I calculated the volume per atom, band gap on the k-point mesh and formation energy of 8 crystals that contain oxygen with PBE+U, running VASP 6.6.1, and set out the values in the table below. Zero stands for any gap under 0.1 eV.

```
crystal      structure  volume per atom (Å³)  gap on the k-point mesh (eV)  formation energy (eV/atom)
K2Fe4GeO9           C2                 16.31                          2.41                      -1.813
ScCoNiO4        Pmc2_1                 11.14                          0.32                      -2.098
Sr2GaNiO5         Ima2                 13.78                          0.00                      -2.360
BaNa2V2O7         Cmcm                 12.40                          0.41                      -2.382
KMnP3O9          P-6c2                 14.52                          4.34                      -2.654
Cs3YV2O8         P-3m1                 19.96                          3.38                      -2.724
CaYMn2O6        Pmn2_1                 11.20                          0.00                      -2.794
Sr5V3Cr2O14         P1                 13.90                          0.69                      -2.821
```

On the whole, crystals with a larger volume per atom also have a larger band gap on the k-point mesh, although the rule is not without exceptions. Consider Sr2GaNiO5 and ScCoNiO4. The volume per atom is 13.78 Å³ for Sr2GaNiO5 and 11.14 Å³ for ScCoNiO4, so Sr2GaNiO5 has the larger volume per atom. Its band gap on the k-point mesh, however, is smaller: 0.00 eV, as against 0.32 eV. No crystal in the table exceeds Cs3YV2O8 in volume per atom (19.96 Å³), and none falls below ScCoNiO4 (11.14 Å³).